Below are mean nearest-neighbour distances of 18 crystals that contain rhenium. None of the values is measured. They were computed in VASP with PBE+D3(BJ). The mean atomic mass is not a calculated result. It follows from the formula.

| crystal | mean atomic mass (u) | mean nearest-neighbour distance (Å) |
|---|---|---|
| ReMoS4 (Pm) | 68.40 | 2.39 |
| ReMo3S8 (Imm2) | 60.88 | 2.39 |
| ReW2MoS8 (Pmm2) | 75.53 | 2.40 |
| Ti2ReWS8 (P3m1) | 60.19 | 2.41 |
| Re2SeS3 (Pm) | 91.26 | 2.41 |
| Re2SeS3 (P3m1) | 91.26 | 2.41 |
| ReMoSe2S2 (C2/m) | 84.04 | 2.43 |
| Re4Te3SeS4 (Pm) | 111.24 | 2.47 |
| NbReTeS3 (P3m1) | 83.82 | 2.48 |
| TaReTeS3 (P3m1) | 98.49 | 2.48 |
| ReMoTe2S2 (Cm) | 100.25 | 2.49 |
| Re2Sn2SeS7 (P3m1) | 76.10 | 2.50 |
| Re2TeSe2S (P3m1) | 115.00 | 2.51 |
| Pt2Re2TeSe7 (Pm) | 120.25 | 2.52 |
| Ti2Re2TeSe7 (Pm) | 95.71 | 2.54 |
| Re4Te3Se5 (P3m1) | 126.87 | 2.56 |
| ReMoTe2S2 (P-6m2) | 100.25 | 2.57 |
| ZrReTe2S2 (P-6m2) | 99.46 | 2.64 |

Compare Re4Te3SeS4 and NbReTeS3. Their mean nearest-neighbour distances are 2.47 Å and 2.48 Å, nearly equal. Their mean atomic masses are 111.24 u and 83.82 u, clearly apart. The trend is positive. A larger mean nearest-neighbour distance usually comes with a higher mean atomic mass. The trend fails for Ti2Re2TeSe7 and Re4Te3SeS4. By mean nearest-neighbour distance, Ti2Re2TeSe7 is ahead: 2.54 Å against 2.47 Å. By mean atomic mass, the result is lower for Ti2Re2TeSe7: 95.71 u against 111.24 u.